### The density, mean nearest-neighbour distance and band gap of crystals that contain boron

With revPBE+D3 in GPAW 26.7.0, the density, mean nearest-neighbour distance and band gap were calculated for 6 crystals that contain boron, and the table collects the results. The mean atomic mass is not a result of the calculations but follows from the formula.

\begin{tabular}{lrrrr}
\hline
crystal & density (g/cm³) & mean nearest-neighbour distance (Å) & band gap (eV) & mean atomic mass (u) \\
\hline
InBAsP (R3m) & 5.006 & 2.21 & 0.000 & 58 \\
BAs (wurtzite) & 5.169 & 2.07 & 1.169 & 43 \\
Al3BP4 (P-43m) & 2.471 & 2.17 & 1.099 & 27 \\
AlBP2 (P-4m2) & 2.613 & 2.12 & 0.719 & 25 \\
AlB3P4 (P-43m) & 2.748 & 2.06 & 0.960 & 23 \\
BP (zinc blende) & 2.980 & 1.96 & 1.250 & 21 \\
\hline
\end{tabular}

On the whole, the mean atomic mass rises with the mean nearest-neighbour distance, though not in every case. The tendency does not hold for Al3BP4 and BAs: the mean nearest-neighbour distance of Al3BP4 is larger (2.17 Å against 2.07 Å), but its mean atomic mass, 27 u, is lower than that of BAs, 43 u. No crystal in the table exceeds the mean nearest-neighbour distance of InBAsP (2.21 Å), and none falls below that of BP (1.96 Å).